Calculated effective hole mass, mean nearest-neighbour distance and minimum direct gap across crystals that contain tantalum

The table below lists the effective hole mass, mean nearest-neighbour distance and minimum direct gap of 7 crystals that contain tantalum, all calculated with rSCAN in GPAW.

<table>
<tr><th>crystal</th><th>hole mass (mₑ)</th><th>mean nearest-neighbour distance (Å)</th><th>minimum direct gap (eV)</th></tr>
<tr><td>TaCu3Te4 (P-43m)</td><td>0.4</td><td>2.61</td><td>1.8</td></tr>
<tr><td>TaIrGe (half-Heusler)</td><td>0.7</td><td>2.59</td><td>2.0</td></tr>
<tr><td>TaCu3Se4 (P-43m)</td><td>0.6</td><td>2.45</td><td>2.2</td></tr>
<tr><td>TaCu3S4 (P-43m)</td><td>0.8</td><td>2.32</td><td>2.5</td></tr>
<tr><td>LaTaO4 (P-4m2)</td><td>2.9</td><td>2.16</td><td>3.1</td></tr>
<tr><td>LuTaO4 (P-4m2)</td><td>1.5</td><td>2.07</td><td>3.2</td></tr>
<tr><td>ScTaO4 (P-4m2)</td><td>1.3</td><td>2.01</td><td>3.4</td></tr>
</table>

Sorted by mean nearest-neighbour distance, the crystals fall in exactly the reverse order of a sort by minimum direct gap, with no exceptions. The largest mean nearest-neighbour distance in the table belongs to TaCu3Te4 (2.61 Å). The smallest mean nearest-neighbour distance belongs to ScTaO4 (2.01 Å).